Minimum optical phonon frequency, longitudinal speed of sound and Poisson's ratio for crystals that contain silicon

Calculated values of minimum optical phonon frequency, longitudinal speed of sound and Poisson's ratio for 12 crystals that contain silicon follow. Method: SevenNet-0. Program: SevenNet 0.13.0.

| crystal | min. optical phonon at Γ (cm⁻¹) | longitudinal speed of sound (km/s) | Poisson's ratio |
|---|---|---|---|
| VW3Si8 (Immm) | 87.8 | 5.99 | 0.356 |
| YRu2ReSi2 (Cmmm) | 51.6 | 5.29 | 0.379 |
| Si7Ge4Pb (Cm) | 38.8 | 4.76 | 0.329 |
| Si2Ge3Sn (Imm2) | 66.7 | 4.24 | 0.350 |
| CoNi7Si4Ge4 (Pm) | 61.1 | 5.32 | 0.391 |
| HfSiGeSnO8 (I-4m2) | 122.3 | 6.95 | 0.312 |
| ZrTaSi2Ge2 (C2) | 83.0 | 5.14 | 0.338 |
| TaVSi2Ge2 (C2) | 87.0 | 5.43 | 0.340 |
| Hf2SiC (Imm2) | 106.2 | 4.53 | 0.318 |
| SiGeSn2O8 (I-4m2) | 114.5 | 7.16 | 0.315 |
| Sc2TiSiO7 (Cm) | 127.1 | 7.87 | 0.323 |
| CoNi4Pt3Si8 (Cm) | 51.5 | 5.04 | 0.386 |

Crystals with a higher Poisson's ratio mostly have a lower minimum optical phonon frequency. Against this, VW3Si8 has a higher Poisson's ratio than Si7Ge4Pb (0.356 against 0.329) but a higher minimum optical phonon frequency (87.8 cm⁻¹ against 38.8 cm⁻¹). Mean minimum optical phonon frequency: 121.3 cm⁻¹ for the 3 crystals that contain oxygen, 70.4 cm⁻¹ for the rest. The minimum optical phonon frequency is highest for Sc2TiSiO7 and lowest for Si7Ge4Pb, at 127.1 cm⁻¹ and 38.8 cm⁻¹.